Below you will find 12 films that contain arsenic, each with its electron affinity, ionisation energy, mean nearest-neighbour distance and minimum direct gap as calculated in GPAW with r2SCAN.

| crystal | crystal structure | film | electron affinity (eV) | ionisation energy (eV) | mean nearest-neighbour distance (Å) | minimum direct gap (eV) |
|---|---|---|---|---|---|---|
| Al2BAsP2(100) | Imm2 | 5.5 Å | 5.12 | 5.590 | 2.1156 | 0.64 |
| ZnSiAsP(010) | Cc | 3.9 Å | 4.32 | 5.849 | 2.2510 | 1.56 |
| NaBeAs(11-20) | P6_3/mmc | 3.8 Å | 2.26 | 4.333 | 2.3180 | 2.17 |
| Al2GaAs3(11-20) | P3m1 | 4.0 Å | 3.61 | 5.800 | 2.3887 | 2.34 |
| AlAs(10-10) | wurtzite | 13.9 Å | 3.76 | 5.585 | 2.4266 | 2.07 |
| Ga3AlAs4(11-20) | P3m1 | 10.0 Å | 3.82 | 5.470 | 2.4348 | 1.81 |
| GaAlAs2(11-20) | P3m1 | 16.0 Å | 3.90 | 5.381 | 2.4393 | 1.65 |
| AlGa2As3(11-20) | P3m1 | 10.0 Å | 4.23 | 5.345 | 2.4412 | 1.50 |
| AlTlAsP(11-20) | P3m1 | 8.2 Å | 4.12 | 5.360 | 2.4412 | 1.31 |
| TiRhAs(110) | – | 8 Å, As at the surface | 3.99 | 4.141 | 2.4702 | 0.15 |
| BaCdAsF(100) | P4/nmm | 6.6 Å | 2.70 | 3.592 | 2.6139 | 1.05 |
| InAs(110) | zinc blende | 6.6 Å | 4.41 | 5.127 | 2.6298 | 1.15 |

There is a tendency for a larger mean nearest-neighbour distance to go with a lower ionisation energy. It is a tendency, not a strict rule. Compare GaAlAs2(11-20) with NaBeAs(11-20): the mean nearest-neighbour distance is 2.4393 Å for GaAlAs2(11-20) and 2.3180 Å for NaBeAs(11-20), so GaAlAs2(11-20) has the larger mean nearest-neighbour distance. Even so, its ionisation energy of 5.381 eV is higher than the 4.333 eV of NaBeAs(11-20). A similar mean nearest-neighbour distance does not guarantee a similar ionisation energy. BaCdAsF(100) and InAs(110) sit at 2.6139 Å and 2.6298 Å, yet their ionisation energy values are 3.592 eV and 5.127 eV. InAs(110) has the largest mean nearest-neighbour distance in the table, at 2.6298 Å. The smallest mean nearest-neighbour distance belongs to Al2BAsP2(100), at 2.1156 Å.